## Crystals of space group Imma that contain sulfur: Young's modulus, band gap and Poisson's ratio

Using the unnamed code with PBEsol, we calculated the Young's modulus, band gap and Poisson's ratio of 7 crystals of space group Imma that contain sulfur. The results are tabulated here.

| crystal | Young's modulus (GPa) | band gap (eV) | Poisson's ratio |
|---|---|---|---|
| WSnS4 | 59.86 | 0.00 | 0.2020 |
| Sn3PbSeS3 | 80.82 | 0.00 | 0.2740 |
| MgZnSiS4 | 73.18 | 0.38 | 0.3475 |
| Ca3GeS | 45.76 | 0.59 | 0.3147 |
| Ca3SiS | 45.59 | 0.60 | 0.3174 |
| PtSnS4 | 71.00 | 0.65 | 0.2370 |
| Y2Cu2SeSO2 | 110.51 | 1.43 | 0.3089 |

Ca3GeS and Y2Cu2SeSO2 have nearly equal Poisson's ratios (0.3147 and 0.3089) but clearly different band gaps (0.59 eV and 1.43 eV). No clear relation between Poisson's ratio and band gap is apparent in this table. Crystals that contain tin (3 in total) have a mean band gap of 0.22 eV, against 0.75 eV for the others. Measured band gaps are usually larger than those obtained with PBEsol.